For 17 crystals of space group P3m1 that contain carbon we have calculated the lattice parameter a, density of states near the Fermi level and density with LDA, using VASP, and the results are collected in the following table. The mean atomic mass needs no calculation of this kind, since the formula determines it.

| crystal | a (Å) | DOS within 0.2 eV of the Fermi level (states/eV per atom) | mean atomic mass (u) | density (g/cm³) |
|---|---|---|---|---|
| GeSnPb2C2 | 3.520 | 0.4 | 105 | 8.414 |
| VSnPbC | 3.428 | 0.9 | 97 | 8.164 |
| HfWCN | 2.953 | 0.3 | 97 | 14.905 |
| TaNbWC3 | 3.109 | 0.4 | 82 | 12.890 |
| VW3CN3 | 2.829 | 0.4 | 82 | 14.148 |
| Zr2HfC2N | 3.246 | 0.2 | 66 | 9.130 |
| Nb4WCN4 | 2.933 | 0.2 | 62 | 9.739 |
| TiTaNbC3 | 3.100 | 0.3 | 60 | 9.438 |
| Si3Sn2C | 3.837 | 0.3 | 56 | 4.448 |
| Nb2MoCN2 | 3.087 | 0.5 | 54 | 8.503 |
| NbVC | 2.982 | 0.6 | 52 | 7.174 |
| TiMo3C4 | 3.522 | 0.5 | 48 | 6.975 |
| Nb3VCN3 | 2.912 | 0.4 | 48 | 7.764 |
| TiMoCN | 2.891 | 0.5 | 42 | 7.368 |
| Si3Ge3C2 | 3.645 | 0.2 | 41 | 3.975 |
| WSi3C4 | 3.074 | 0.2 | 40 | 6.069 |
| SrSiCO | 3.540 | 0.9 | 36 | 3.602 |

Crystals with a higher mean atomic mass tend to have a higher density as well, though the rule is not without exceptions. Exceptions exist, and VSnPbC and Nb4WCN4 provide one. Although VSnPbC has the higher mean atomic mass of the two, 97 u against 62 u, its density of 8.164 g/cm³ is lower than that of Nb4WCN4, 9.739 g/cm³. One might expect VSnPbC, with its heavier atoms, to be the denser crystal. It is the less dense one because its volume per atom is 19.77 Å³, against 10.63 Å³ for Nb4WCN4, and density is mean atomic mass divided by this volume. The same kind of exception appears when Si3Sn2C is set beside TiMoCN. Here Si3Sn2C has the higher mean atomic mass (56 u, compared with 42 u), and yet its density is lower (4.448 g/cm³, compared with 7.368 g/cm³). Density is the mean atomic mass divided by the volume per atom. The atoms of Si3Sn2C are heavier than those of TiMoCN, but they also occupy more room, 20.76 Å³ against 9.57 Å³, and by enough to make Si3Sn2C the less dense crystal.